The table lists density, maximum atomic spin moment and formation energy for 9 crystals that contain platinum. All values were calculated with BEEF-vdW in VASP 6.6.1.

```json
[
  {"crystal": "Al7Co4NiPt2 (Pm)", "density (g/cm³)": 8.1, "max. spin moment of an atom (μB)": 0.7, "formation energy (eV/atom)": -0.69},
  {"crystal": "Al7CoNi4Pt2 (Pm)", "density (g/cm³)": 8.0, "max. spin moment of an atom (μB)": 0.6, "formation energy (eV/atom)": -0.72},
  {"crystal": "Ni2Pt (CdI2 type)", "density (g/cm³)": 13.3, "max. spin moment of an atom (μB)": 0.7, "formation energy (eV/atom)": 0.00},
  {"crystal": "MnFe2Pt5 (I4/mmm)", "density (g/cm³)": 15.8, "max. spin moment of an atom (μB)": 3.8, "formation energy (eV/atom)": -0.23},
  {"crystal": "FeCoPtMo (P4/nmm)", "density (g/cm³)": 12.3, "max. spin moment of an atom (μB)": 2.8, "formation energy (eV/atom)": -0.10},
  {"crystal": "Fe2PdPt5 (I4/mmm)", "density (g/cm³)": 16.3, "max. spin moment of an atom (μB)": 3.3, "formation energy (eV/atom)": -0.18},
  {"crystal": "Fe2NiPt5 (I4/mmm)", "density (g/cm³)": 16.2, "max. spin moment of an atom (μB)": 3.2, "formation energy (eV/atom)": -0.19},
  {"crystal": "Al7Co5Pt2 (P2/m)", "density (g/cm³)": 8.2, "max. spin moment of an atom (μB)": 0.7, "formation energy (eV/atom)": -0.68},
  {"crystal": "Fe2CoPt5 (I4/mmm)", "density (g/cm³)": 16.3, "max. spin moment of an atom (μB)": 3.2, "formation energy (eV/atom)": -0.18}
]
```

On the whole, maximum atomic spin moment follows density: where the density is higher, the maximum atomic spin moment tends to be larger. The trend does not hold for Fe2CoPt5 and MnFe2Pt5. Although the density of Fe2CoPt5 is higher (16.3 g/cm³ versus 15.8 g/cm³), its maximum atomic spin moment is smaller (3.2 μB versus 3.8 μB). Split by whether they contain iron, the crystals differ in mean maximum atomic spin moment: 3.3 μB for those 5, 0.7 μB for the others.